Each of the 12 crystals of space group Pm in the table has been treated with PET-MAD-S 1.6 in UPET, and the density, formation energy, bulk modulus and volume per atom given there are the results of these calculations.

| crystal | density (g/cm³) | formation energy (eV/atom) | bulk modulus (GPa) | volume per atom (Å³) |
|---|---|---|---|---|
| GaIn5Sb3AsP2 | 5.362 | -0.252 | 52 | 29.58 |
| Mg4Te2SeS | 3.346 | -1.294 | 43 | 28.75 |
| Ga10Sb7As2P | 5.371 | -0.270 | 54 | 26.75 |
| Zn8Te5Se2S | 5.424 | -0.681 | 52 | 25.85 |
| Ga4In6SbAs3P6 | 4.950 | -0.360 | 62 | 25.16 |
| Ga4SbAs2P | 5.129 | -0.380 | 62 | 23.53 |
| NaLaZnCd3P4 | 5.118 | -0.651 | 59 | 22.34 |
| Cu4BiAs2PS4 | 5.349 | -0.236 | 67 | 19.98 |
| Zr2Ta3NbSn2 | 11.117 | -0.183 | 129 | 19.71 |
| In3Tl5C6 | 9.227 | 1.267 | 82 | 18.49 |
| ZrSi5Ge4C2 | 4.426 | 0.145 | 92 | 17.08 |
| Si6Ge4SnPbC4 | 5.157 | 0.390 | 102 | 16.76 |

At the upper end of the bulk modulus values stands Zr2Ta3NbSn2 with 129 GPa. The lower end is held by Mg4Te2SeS, with 43 GPa. Where the volume per atom is larger, the bulk modulus is usually lower. Counter to this trend, the volume per atom of Zr2Ta3NbSn2 (19.71 Å³) is larger than that of ZrSi5Ge4C2 (17.08 Å³), and yet the bulk modulus of Zr2Ta3NbSn2 (129 GPa) is higher than that of ZrSi5Ge4C2 (92 GPa). A close match in volume per atom does not guarantee a similar bulk modulus. For Cu4BiAs2PS4 and Zr2Ta3NbSn2, the volume per atom is 19.98 Å³ and 19.71 Å³, whereas the bulk modulus is 67 GPa and 129 GPa.